The table below lists distance to the site's neighbours and change in volume per atom for 13 point defects in crystals that contain copper. All values were calculated with EAM in LAMMPS 22 Jul 2025.

| crystal | crystal structure | defect | mean distance to neighbours (Å) | change in volume (%) |
|---|---|---|---|---|
| Co3Cu | P-6m2 | 3.7% Ni | 2.507 | 0.0 |
| Cu3Pt | Cu3Au type | Fe-doped, cell of 32 atoms | 2.526 | -0.5 |
| Fe2Co3Cu3 | P-4m2 | 8.33% Ni | 2.531 | 0.0 |
| Co2Cu3 | R-3m | 7.14% Ni | 2.532 | -0.1 |
| NiCu | WC type | Fe-doped, cell of 36 atoms | 2.537 | 0.3 |
| CoNiCu2 | Cm | 25% Pt | 2.544 | 0.5 |
| CoCu | R-3m | 12.5% Al | 2.567 | 2.4 |
| CuPt | P3m1 | 8.33% Co | 2.611 | -0.1 |
| CoCu3 | Cmcm | 16.7% Au | 2.613 | 5.3 |
| Cu3Pd | P4/mmm | 12.5% Au, −2% biaxial strain in the (001) plane | 2.615 | 0.4 |
| CoCu2Ag | P3m1 | 25% Fe | 2.652 | 0.4 |
| Cu3Ag | P4/mmm | 16.7% Au, −2% biaxial strain in the (001) plane | 2.693 | 3.3 |
| Al5Cu3 | Pm | 16.7% Ag | 2.803 | 1.9 |

The change in volume per atom of CoCu3 with 16.7% Au is the largest here, 5.3 %. The change in volume per atom of Fe-doped Cu3Pt is the smallest, -0.5 %. Crystals with a larger change in volume per atom mostly have a larger distance to the site's neighbours as well. It is a tendency, not a strict rule.

Against this, CoCu with 12.5% Al has a larger change in volume per atom than CoCu2Ag with 25% Fe (2.4 % against 0.4 %). Its distance to the site's neighbours, 2.567 Å, is smaller than that of CoCu2Ag with 25% Fe, 2.652 Å. A further case is Fe-doped NiCu next to CuPt with 8.33% Co. The change in volume per atom is 0.3 % for Fe-doped NiCu and -0.1 % for CuPt with 8.33% Co, which makes it larger for Fe-doped NiCu. The distance to the site's neighbours of Fe-doped NiCu, at 2.537 Å, is still smaller than that of CuPt with 8.33% Co, at 2.611 Å.